### Distance to the site's neighbours and change in volume per atom of point defects in crystals that contain gold

The table below lists the distance to the site's neighbours and change in volume per atom of 15 point defects in crystals that contain gold. All values were calculated with EAM using LAMMPS.

```
crystal	crystal structure	defect	mean distance to neighbours (Å)	change in volume (%)
AuPt	WC type	Cu-doped, cell of 36 atoms	2.79	-1.0
AuPd	R-3m	25% Ag, +0.8% biaxial strain in the (0001) plane	2.82	-0.3
AuPt3	Cmmm	4.17% Ag	2.83	0.1
Au3Pt5	I4/mmm	Ag-doped, cell of 32 atoms	2.81	-0.3
Au2Pb	cubic Laves	Al-doped, cell of 24 atoms	3.28	-1.5
CuAu	P4/mmm	6.25% Ag	2.79	1.4
AgAu7	Fm-3m	Pd-doped, cell of 32 atoms	2.86	-0.4
Au	fcc	12.5% Co	2.84	-4.3
AuPt7	Fm-3m	Ni-doped, cell of 32 atoms	2.74	-0.9
Ag5Au	P-3m1	Pd-doped, cell of 24 atoms	2.87	-0.7
Au3Pt	Cu3Au type	Ni-doped, cell of 32 atoms	2.83	-0.7
Ag6Au7	R-3m	Pb-doped, cell of 52 atoms	3.21	1.0
CuAu7	Fm-3m	14.3% Ni	2.81	-4.4
CuAu3	Cmmm	12.5% Pt	2.82	0.5
TiAu4	I4/m	Mo-doped, cell of 30 atoms	2.89	-0.3
```

The distance to the site's neighbours ranges from 2.74 Å for Ni-doped AuPt7 to 3.28 Å for Al-doped Au2Pb. For these crystals the change in volume per atom does not follow the distance to the site's neighbours in any clear way.